## Change in volume per atom, distance to the site's neighbours and substitution energy across point defects in crystals that contain ruthenium

Using UPET 0.3.1 with PET-OMAD-S, we calculated the change in volume per atom, distance to the site's neighbours and substitution energy of 15 point defects in crystals that contain ruthenium. The table summarises these values.

```
crystal     crystal structure                      defect  change in volume (%)  mean distance to neighbours (Å)  substitution energy (eV)
VRuCN                    P3m1  Sb-doped, cell of 32 atoms                 3.404                             2.18                      7.25
LaRu2P2                I4/mmm  Ba-doped, cell of 25 atoms                 2.690                             3.33                      0.92
Ru2B3                P6_3/mmc  Al-doped, cell of 40 atoms                 2.490                             2.34                      1.46
RuSi                    P2_13  Sb-doped, cell of 32 atoms                 2.251                             2.79                      2.04
Ti2TaNbRu4             P4/mmm  Bi-doped, cell of 32 atoms                 1.160                             2.79                      1.75
CaRu4Sn6                I-42m  Bi-doped, cell of 33 atoms                 0.496                             2.68                      0.62
RuGe                    P2_13  As-doped, cell of 32 atoms                 0.385                             2.79                      0.21
RuAs2                    Pnnm  Se-doped, cell of 24 atoms                 0.307                             2.47                      0.02
TiNbAl2Ru4               R-3m  Sn-doped, cell of 32 atoms                 0.256                             2.65                      0.88
Al2NiAgRu                I4mm  Ir-doped, cell of 25 atoms                 0.162                             2.66                     -0.79
AlRu                CsCl type  Ge-doped, cell of 32 atoms                -0.010                             2.55                      0.24
Ru4AsP                   P4mm  Ge-doped, cell of 24 atoms                -0.138                             2.57                     -0.09
BaRu2As2               I4/mmm  Ge-doped, cell of 25 atoms                -0.384                             2.42                      0.53
TiRuGe                 P4/nmm  Si-doped, cell of 24 atoms                -0.530                             2.62                     -0.27
RuBiO3                    R3c  Sn-doped, cell of 30 atoms                -1.206                             2.30                     -0.32
```

The substitution energy ranges from -0.79 eV for Ir-doped Al2NiAgRu up to 7.25 eV for Sb-doped VRuCN. There is a general tendency for the substitution energy to be higher in crystals whose change in volume per atom is larger. An exception appears with Se-doped RuAs2 and Ge-doped BaRu2As2. The substitution energy of Se-doped RuAs2 is lower (0.02 eV, against 0.53 eV for Ge-doped BaRu2As2), even though Se-doped RuAs2 has the larger change in volume per atom (0.307 %, against -0.384 %). Here the defects carry no charge, and any atom added or removed is exchanged with its pure element.